In this experiment 20 crystals that contain lanthanum were calculated with PBEsol in VASP, and their lattice thermal conductivity at 300 K and minimum optical phonon frequency are set out below. The mean atomic mass is fixed by the composition and is not an outcome of the calculations.

| crystal | lattice thermal conductivity at 300 K (W/(m K)) | mean atomic mass (u) | min. optical phonon at Γ (cm⁻¹) |
|---|---|---|---|
| LaSCl (P4/nmm) | 3.14 | 68.8 | -51.5 |
| CsLaTe2 (R-3m) | 1.66 | 131.8 | 51.4 |
| LaBi2ClO4 (P4/mmm) | 4.56 | 82.0 | 51.9 |
| CsLaSe2 (R-3m) | 1.93 | 107.4 | 52.9 |
| RbLaO2 (R-3m) | 4.49 | 64.1 | 62.1 |
| RbLaSe2 (R-3m) | 2.47 | 95.6 | 66.4 |
| La2Se3 (P-3m1) | 1.33 | 102.9 | 68.0 |
| La2TeO2 (I4/mmm) | 8.09 | 87.5 | 76.2 |
| KLaTe2 (R-3m) | 2.26 | 108.3 | 87.8 |
| KLaO2 (R-3m) | 4.80 | 52.5 | 88.7 |
| LaSF (P4/nmm) | 4.80 | 63.3 | 90.0 |
| NaLi2LaSb2 (P-3m1) | 3.90 | 69.9 | 90.9 |
| LaPtSb (half-Heusler) | 1.27 | 151.9 | 92.5 |
| KLaSe2 (R-3m) | 3.56 | 84.0 | 93.2 |
| La2SeO2 (P-3m1) | 10.43 | 77.8 | 104.6 |
| NaLaSe2 (R-3m) | 2.87 | 80.0 | 109.1 |
| LaScO3 (P-6m2) | 9.95 | 46.4 | 110.1 |
| LaClO (P4/nmm) | 5.28 | 63.5 | 115.5 |
| LaYO3 (P3m1) | 4.95 | 55.2 | 119.6 |
| LaSc3N4 (P-43m) | 22.34 | 41.2 | 151.9 |

Of the crystals in the table, LaSc3N4 has the highest lattice thermal conductivity at 300 K, at 22.34 W/(m K), and LaPtSb the lowest, at 1.27 W/(m K). On the whole, the lattice thermal conductivity at 300 K is lower where the mean atomic mass is higher.

The tendency fails for La2TeO2 relative to LaSCl: the mean atomic mass is higher for La2TeO2 (87.5 u, as against 68.8 u), whereas the lattice thermal conductivity at 300 K is higher (8.09 W/(m K), as against 3.14 W/(m K)). Moving down the group, the lattice thermal conductivity at 300 K rises at some steps and falls at others (NaLaSe2 2.87 W/(m K), KLaSe2 3.56 W/(m K), RbLaSe2 2.47 W/(m K), CsLaSe2 1.93 W/(m K)). Where the table gives a negative phonon frequency, this is taken to be an imaginary one, signifying that the structure cannot be regarded as stable in this form.